## Worked example: minimum direct gaps of crystals of space group Cm that contain nitrogen

The minimum direct gaps of 8 crystals of space group Cm that contain nitrogen were calculated with PBE0. The program was the unnamed code. The results are in the table. Before these calculations, the structures had been relaxed with PBE. The mean atomic mass was worked out from the formula. It is not a result of the calculations.

| crystal | minimum direct gap (eV) | mean atomic mass (u) |
|---|---|---|
| Sc2Al3BN6 | 5.000 | 22.14 |
| Al3Ga2BN6 | 5.290 | 26.27 |
| Y2Al3BN6 | 4.168 | 29.47 |
| Al3In2BN6 | 3.577 | 33.79 |
| AlIn2BN4 | 2.355 | 40.43 |
| ScAlIn2N4 | 2.839 | 44.70 |
| AlGaIn2N4 | 2.324 | 47.80 |
| YAlIn2N4 | 2.494 | 50.19 |

Al3Ga2BN6 has the largest minimum direct gap in the table, 5.290 eV. The smallest minimum direct gap belongs to AlGaIn2N4, with 2.324 eV. The minimum direct gap and the mean atomic mass mostly move in opposite ways. A crystal with a larger minimum direct gap usually has a lower mean atomic mass.

Compare Al3Ga2BN6 and Sc2Al3BN6. The minimum direct gap is larger for Al3Ga2BN6, 5.290 eV against 5.000 eV. Still, the mean atomic mass of Al3Ga2BN6 is higher, 26.27 u against 22.14 u. On average, the minimum direct gap is 2.718 eV for the crystals that contain indium, of which there are 5. It is 4.819 eV for the rest. Keep in mind that calculations of this kind cannot tell us whether every crystal here can be made. Some are known only on paper.